Calculated distance to the site's neighbours, density of states near the Fermi level and change in volume per atom for selenium-doped crystals

The following distance to the site's neighbours, density of states near the Fermi level and change in volume per atom of 7 selenium-doped crystals were calculated with VASP at the rev-vdW-DF2 level.

| crystal | crystal structure | defect | mean distance to neighbours (Å) | DOS within 0.4 eV of the Fermi level (states/eV per atom) | change in volume (%) |
|---|---|---|---|---|---|
| CrAsBr | P3m1 | Se-doped, cell of 27 atoms | 2.412 | 0.566 | -3.5 |
| CrTe2 | P-3m1 | Se-doped, cell of 27 atoms | 2.463 | 0.496 | -1.2 |
| WMo3Te8 | Pm | Se-doped, cell of 24 atoms | 2.541 | 0.345 | -0.8 |
| MoPI | P6_3mc | Se-doped, cell of 24 atoms | 2.556 | 0.267 | -1.1 |
| NbW2SnS8 | P-6m2 | Se-doped, cell of 36 atoms | 2.603 | 0.255 | 0.7 |
| ZrPtTe2S2 | Pm | Se-doped, cell of 24 atoms | 2.568 | 0.243 | -1.4 |
| HfPtTe2S2 | Pm | Se-doped, cell of 24 atoms | 2.622 | 0.241 | 0.9 |

Se-doped CrAsBr has the highest density of states near the Fermi level in the table (0.566 states/eV per atom), and Se-doped HfPtTe2S2 has the lowest density of states near the Fermi level (0.241 states/eV per atom). Where the distance to the site's neighbours is larger, the density of states near the Fermi level is mostly lower.

The tendency does not hold for Se-doped NbW2SnS8 and Se-doped ZrPtTe2S2. With a larger distance to the site's neighbours (2.603 Å against 2.568 Å), Se-doped NbW2SnS8 still has a higher density of states near the Fermi level (0.255 states/eV per atom against 0.243 states/eV per atom). For the 3 crystals that contain sulfur, the mean density of states near the Fermi level comes to 0.246 states/eV per atom, while the other crystals give 0.418 states/eV per atom.